Using MACE 0.3.16, MACE-MPA-0+D3(BJ) calculations were carried out for 13 crystals of space group P3m1. The table holds their calculated formation energy, volume per atom and density. Mean atomic masses were taken from the chemical formulas, not from the calculations.

```
crystal,formation energy (eV/atom),volume per atom (Å³),mean atomic mass (u),density (g/cm³)
PtSeS,-0.404,20.4,102,8.30
MgZnCdTe3,-0.499,32.2,97,5.02
Zn2Cd2TeSe2S,-0.554,26.3,84,5.32
MgCdSe2,-0.911,27.6,74,4.44
BaZr2TiPb2O9,-2.857,14.2,62,7.24
Al5Ga3As8,-0.384,22.9,59,4.27
Al5InAs6,-0.367,23.7,58,4.08
HfSiC2,-0.078,13.0,58,7.36
ZnCdO2,-1.320,14.2,52,6.11
AlAgS2,-0.793,18.1,50,4.57
La2YAlO6,-3.276,13.7,49,5.95
Si2SnC3,0.137,12.1,35,4.81
Si2GeC3,-0.080,10.9,27,4.18
```

Across the table, the volume per atom ranged from 10.9 Å³ for Si2GeC3 to 32.2 Å³ for MgZnCdTe3. The mean atomic mass mostly rose with the volume per atom across the table.

An exception appeared between MgCdSe2 and PtSeS. The volume per atom was 27.6 Å³ for MgCdSe2 and 20.4 Å³ for PtSeS, but the mean atomic mass was 74 u and 102 u, so the mean atomic mass of MgCdSe2 was lower. Al5InAs6 and BaZr2TiPb2O9 formed a further exception. Al5InAs6 had the larger volume per atom (23.7 Å³ against 14.2 Å³), yet its mean atomic mass was lower (58 u against 62 u). The 3 crystals that contain silicon had a mean volume per atom of 12.0 Å³. The others had a mean of 21.3 Å³.